For 16 crystals that contain oxygen, the table gives the density, extinction coefficient at 193 nm, volume per atom and reflectance at 589 nm as calculated with SCAN in VASP.

| crystal | structure | density (g/cm³) | extinction coefficient at 193 nm | volume per atom (Å³) | reflectance at 589 nm (%) |
|---|---|---|---|---|---|
| AgNbO3 | P4mm | 6.45 | 1.520 | 12.8 | 22.72 |
| Ba3SnO4 | Amm2 | 6.14 | 0.911 | 20.1 | 16.48 |
| LaTaSn2O6 | Fm-3m | 6.87 | 1.602 | 15.8 | 25.26 |
| BaHfAs2O8 | P-3m1 | 5.11 | 0.523 | 16.1 | 8.28 |
| SrCaSn2O6 | P4/mmm | 5.82 | 0.446 | 13.2 | 10.60 |
| Ba3PbO4 | Amm2 | 6.93 | 0.834 | 20.5 | 17.07 |
| Ta2PbBi2O9 | I4/mmm | 10.00 | 1.957 | 13.4 | 19.93 |
| BaHfSb2O8 | P-3m1 | 5.39 | 0.334 | 17.6 | 9.81 |
| BaTa2Bi2O9 | I4/mmm | 9.24 | 1.727 | 13.6 | 18.54 |
| BeO | P4_2/mnm | 2.93 | 0.000 | 7.1 | 6.33 |
| ScTaSn2O6 | Fm-3m | 7.02 | 2.239 | 13.2 | 24.40 |
| MgSiO3 | Cmcm | 4.14 | 0.053 | 8.1 | 7.65 |
| LaAlO3 | R-3c | 6.55 | 1.009 | 10.8 | 12.71 |
| BaHfN2O8 | P-3m1 | 4.93 | 0.368 | 13.2 | 8.80 |
| NaNbO3 | P4mm | 4.28 | 1.141 | 12.7 | 17.01 |
| BaHfP2O8 | P-3m1 | 4.71 | 0.477 | 14.9 | 7.01 |

We find the highest extinction coefficient at 193 nm for ScTaSn2O6, at 2.239, and the lowest extinction coefficient at 193 nm for BeO, at 0.000. The extinction coefficient at 193 nm and the reflectance at 589 nm mostly go up together in this table. The tendency fails for BaHfP2O8 against BaHfSb2O8: the extinction coefficient at 193 nm of BaHfP2O8 is higher (0.477 versus 0.334), and still its reflectance at 589 nm is lower (7.01 % versus 9.81 %). On average, the extinction coefficient at 193 nm is 1.881 for the 4 crystals that contain tantalum and 0.635 for the others. Going down the group in BaHfN2O8 0.368, BaHfP2O8 0.477, BaHfAs2O8 0.523, BaHfSb2O8 0.334, the extinction coefficient at 193 nm does not change in one direction.